Calculated values of elastic constant C11 and mean nearest-neighbour distance for crystals of two elements

The table lists the elastic constant C11 and mean nearest-neighbour distance of 11 crystals of two elements, calculated with PBE in GPAW.

<table>
<tr><th>crystal</th><th>C11 (GPa)</th><th>mean nearest-neighbour distance (Å)</th></tr>
<tr><td>TiRu (CsCl type)</td><td>414</td><td>2.67</td></tr>
<tr><td>SiC (zinc blende)</td><td>383</td><td>1.90</td></tr>
<tr><td>BP (zinc blende)</td><td>340</td><td>1.97</td></tr>
<tr><td>CrH2 (fluorite)</td><td>308</td><td>1.78</td></tr>
<tr><td>BAs (zinc blende)</td><td>268</td><td>2.09</td></tr>
<tr><td>InN (rock salt)</td><td>254</td><td>2.35</td></tr>
<tr><td>LuAl3 (Cu3Au type)</td><td>161</td><td>2.96</td></tr>
<tr><td>BiSe (rock salt)</td><td>107</td><td>3.08</td></tr>
<tr><td>Cd2Pt (antifluorite)</td><td>101</td><td>2.79</td></tr>
<tr><td>BaS (rock salt)</td><td>91</td><td>3.22</td></tr>
<tr><td>LaBi3 (Cu3Au type)</td><td>55</td><td>3.55</td></tr>
</table>

The elastic constant C11 tended to be lower where the mean nearest-neighbour distance was larger, with some exceptions. The trend was broken by TiRu and CrH2: although the mean nearest-neighbour distance was larger for TiRu (2.67 Å) than for CrH2 (1.78 Å), the elastic constant C11 of TiRu was higher, at 414 GPa against 308 GPa. Among these crystals, the mean nearest-neighbour distance reached its maximum of 3.55 Å for LaBi3 and its minimum of 1.78 Å for CrH2.